Calculated formation energy, volume per atom and density of states near the Fermi level of 11 crystals that contain molybdenum. Method PBEsol, program VASP 6.6.1.

```
crystal,structure,formation energy (eV/atom),volume per atom (Å³),DOS within 0.2 eV of the Fermi level (states/eV per atom)
CoNiMo,P3m1,0.20,12.145,1.123
RuWMo2,Heusler,0.20,15.051,1.229
Al2Mo,P6/mmm,-0.13,14.883,0.593
PtWMoSi3,Amm2,-0.19,14.053,0.693
TaW2MoC4,Amm2,-0.23,10.519,0.370
TaMoSi,Fmmm,-0.46,15.034,0.796
Ti2NbMoSi4,Pmm2,-0.47,14.648,0.500
WMo2Si6,Immm,-0.55,13.319,0.084
ZrHfMoSi6,P2,-0.59,15.015,0.248
WMoN3F3,Cm,-1.07,15.367,0.386
HfTi2MoN4,I-4m2,-1.55,9.993,0.550
```

Mostly, a crystal with a higher density of states near the Fermi level also has a higher formation energy. For HfTi2MoN4 the density of states near the Fermi level is higher than for TaW2MoC4 (0.550 states/eV per atom, 0.370 states/eV per atom), but the formation energy is lower (−1.55 eV/atom, −0.23 eV/atom). The tendency also fails for TaMoSi and Al2Mo: with a higher density of states near the Fermi level than Al2Mo (0.796 states/eV per atom against 0.593 states/eV per atom), TaMoSi still has a lower formation energy (−0.46 eV/atom against −0.13 eV/atom). Density of states near the Fermi level ranges from 0.084 states/eV per atom for WMo2Si6 to 1.229 states/eV per atom for RuWMo2.